### Computed density of states near the Fermi level and work function for films with (001) faces that contain platinum

All values in the table were calculated with PBEsol using GPAW. They cover the density of states near the Fermi level and work function of 12 films with (001) faces that contain platinum.

```
crystal           crystal structure                     film  DOS within 0.2 eV of the Fermi level (states/eV per atom)  work function (eV)
Pt2Rh3(001)                       –   9 Å, Pt at the surface                                                       1.52                 5.7
PdPt3Ru(001)                      –  14 Å, Pd at the surface                                                       1.14                 4.6
PtMo(001)                      Pmma                   19.7 Å                                                       0.82                 5.2
Al2CoPt(001)                   P2_1                    9.4 Å                                                       0.64                 4.7
Pt2W5Si5Ge3(001)                  –  12 Å, Pt at the surface                                                       0.58                 5.1
CoPtSi2(001)                   P2_1                    4.7 Å                                                       0.54                 5.0
PtSi(001)                      Pnma                    5.9 Å                                                       0.53                 4.7
Pt2As3P(001)                      –   11 Å, P at the surface                                                       0.45                 4.9
BaPtGe(001)                   P2_13                   13.5 Å                                                       0.44                 3.1
Cu2Pt(001)                   I4/mmm                    9.8 Å                                                       0.41                 4.5
AlPt(001)                         –   7 Å, Al at the surface                                                       0.31                 4.6
Al9Pt2(001)                  P2_1/c                   13.2 Å                                                       0.31                 4.4
```

Crystals with a larger work function tend to have a higher density of states near the Fermi level as well. CoPtSi2(001) has a larger work function than PdPt3Ru(001), 5.0 eV against 4.6 eV, but a lower density of states near the Fermi level, 0.54 states/eV per atom against 1.14 states/eV per atom. This runs against the trend.